**Density of states near the Fermi level, formation energy and mean nearest-neighbour distance for crystals that contain vanadium**

The table gives density of states near the Fermi level, formation energy and mean nearest-neighbour distance for 10 crystals that contain vanadium, calculated with PBEsol in VASP. Mean atomic mass is taken from the formula rather than calculated.

| crystal | structure | mean atomic mass (u) | DOS within 0.2 eV of the Fermi level (states/eV per atom) | formation energy (eV/atom) | mean nearest-neighbour distance (Å) |
|---|---|---|---|---|---|
| V4GeSn3 | P2/m | 79.1 | 1.1 | 0.256 | 2.562 |
| VSi | Cmmm | 39.5 | 0.7 | -0.398 | 2.462 |
| VSe | NiAs type | 65.0 | 1.0 | -0.505 | 2.556 |
| V3N | P-6m2 | 41.7 | 1.1 | -0.547 | 2.180 |
| VMn2Si | Heusler | 47.2 | 0.7 | -0.598 | 2.425 |
| Ti2VSi2 | P4/mbm | 40.6 | 0.5 | -0.771 | 2.445 |
| Ti2V2CN | I-4m2 | 37.3 | 0.6 | -0.880 | 1.978 |
| NaVS2 | P-3m1 | 34.5 | 1.1 | -1.038 | 2.525 |
| ZrV2N3 | Immm | 39.2 | 0.7 | -1.363 | 2.057 |
| VMnO3 | R3c | 30.8 | 0.5 | -2.011 | 1.937 |

Crystals with a higher mean atomic mass mostly have a higher formation energy as well. VMn2Si goes against this. Its mean atomic mass is higher than that of VSi (47.2 u against 39.5 u), yet its formation energy is lower (-0.598 eV/atom against -0.398 eV/atom).